Below are the effective hole mass and effective electron mass of 15 crystals of space group Pm. All values were calculated with GLLB-SC using GPAW 26.7.0. The crystal structures had been relaxed with r2SCAN before these calculations.

| crystal | hole mass (mₑ) | electron mass (mₑ) |
|---|---|---|
| Si11Ge5 | 0.18 | 0.272 |
| Zn4Cd4Te5Se3 | 0.23 | 0.092 |
| ZnCd3Te4 | 0.26 | 0.087 |
| MgZnCd2Te4 | 0.28 | 0.117 |
| ZnCdSeS | 0.34 | 0.141 |
| Zn4TeSeS2 | 0.38 | 0.159 |
| ZnCd3SeS3 | 0.38 | 0.154 |
| Mg3ZnCd4Te5Se3 | 0.39 | 0.145 |
| ZnCd3S4 | 0.48 | 0.176 |
| Ge2Sn6Te2Se5S | 0.53 | 0.363 |
| Cd4TeSeS2 | 0.55 | 0.115 |
| Ga7BN8 | 0.57 | 0.225 |
| AlInB2N4 | 0.71 | 0.392 |
| MgZn3O4 | 0.94 | 0.298 |
| Zn6WMoN8 | 1.28 | 1.545 |

Where the effective hole mass is larger, the effective electron mass tends to be larger too. Against the tendency, Cd4TeSeS2 has a larger effective hole mass than Si11Ge5 (0.55 mₑ against 0.18 mₑ) and still an effective electron mass that is smaller, 0.115 mₑ against 0.272 mₑ. With 1.28 mₑ, Zn6WMoN8 has the largest effective hole mass listed, while Si11Ge5 has the smallest at 0.18 mₑ.